### A table of tantalum-doped crystals: change in volume per atom, distance to the site's neighbours and density of states near the Fermi level

The table below lists the change in volume per atom, distance to the site's neighbours and density of states near the Fermi level of 11 tantalum-doped crystals, all calculated with r2SCAN in the unnamed code.

```json
[
  {"crystal": "HfAl3", "crystal structure": "I4/mmm", "defect": "Ta-doped, cell of 40 atoms", "change in volume (%)": -0.7, "mean distance to neighbours (Å)": 2.851, "DOS within 0.4 eV of the Fermi level (states/eV per atom)": 0.3},
  {"crystal": "NbPt2Si3", "crystal structure": "Pmc2_1", "defect": "Ta-doped, cell of 24 atoms", "change in volume (%)": -0.1, "mean distance to neighbours (Å)": 2.727, "DOS within 0.4 eV of the Fermi level (states/eV per atom)": 0.3},
  {"crystal": "Hf5TiN6", "crystal structure": "P-3m1", "defect": "Ta-doped, cell of 48 atoms", "change in volume (%)": -0.4, "mean distance to neighbours (Å)": 2.235, "DOS within 0.4 eV of the Fermi level (states/eV per atom)": 0.3},
  {"crystal": "ZrTe", "crystal structure": "WC type", "defect": "Ta-doped, cell of 36 atoms", "change in volume (%)": -0.7, "mean distance to neighbours (Å)": 2.877, "DOS within 0.4 eV of the Fermi level (states/eV per atom)": 0.3},
  {"crystal": "Hf2Ge", "crystal structure": "I4/mcm", "defect": "Ta-doped, cell of 24 atoms", "change in volume (%)": -1.0, "mean distance to neighbours (Å)": 3.177, "DOS within 0.4 eV of the Fermi level (states/eV per atom)": 0.4},
  {"crystal": "TiNb4N5", "crystal structure": "I4/mmm", "defect": "Ta-doped, cell of 50 atoms", "change in volume (%)": 0.2, "mean distance to neighbours (Å)": 2.135, "DOS within 0.4 eV of the Fermi level (states/eV per atom)": 0.4},
  {"crystal": "Nb5C2N3", "crystal structure": "Cm", "defect": "Ta-doped, cell of 30 atoms", "change in volume (%)": 0.0, "mean distance to neighbours (Å)": 2.232, "DOS within 0.4 eV of the Fermi level (states/eV per atom)": 0.4},
  {"crystal": "Zr5Ge3", "crystal structure": "P6_3/mcm", "defect": "Ta-doped, cell of 32 atoms", "change in volume (%)": -0.9, "mean distance to neighbours (Å)": 3.223, "DOS within 0.4 eV of the Fermi level (states/eV per atom)": 0.5},
  {"crystal": "Ti2Rh", "crystal structure": "I4/mmm", "defect": "Ta-doped, cell of 27 atoms", "change in volume (%)": 0.5, "mean distance to neighbours (Å)": 2.903, "DOS within 0.4 eV of the Fermi level (states/eV per atom)": 0.5},
  {"crystal": "HfRh3", "crystal structure": "Cu3Au type", "defect": "Ta-doped, cell of 32 atoms", "change in volume (%)": -0.5, "mean distance to neighbours (Å)": 2.733, "DOS within 0.4 eV of the Fermi level (states/eV per atom)": 0.8},
  {"crystal": "Pa", "crystal structure": "fcc", "defect": "Ta-doped, cell of 27 atoms", "change in volume (%)": -1.0, "mean distance to neighbours (Å)": 3.238, "DOS within 0.4 eV of the Fermi level (states/eV per atom)": 1.7}
]
```

The change in volume per atom and the distance to the site's neighbours pull in opposite directions for most of these crystals, a larger change in volume per atom generally coming with a smaller distance to the site's neighbours. The trend is not without exceptions. The change in volume per atom of Ta-doped Ti2Rh is larger than that of Ta-doped Hf5TiN6, 0.5 % compared with −0.4 %, but the distance to the site's neighbours of Ta-doped Ti2Rh is larger: 2.903 Å against 2.235 Å. Those 3 crystals that contain nitrogen come out at 2.201 Å for the mean distance to the site's neighbours, and the remaining crystals at 2.966 Å.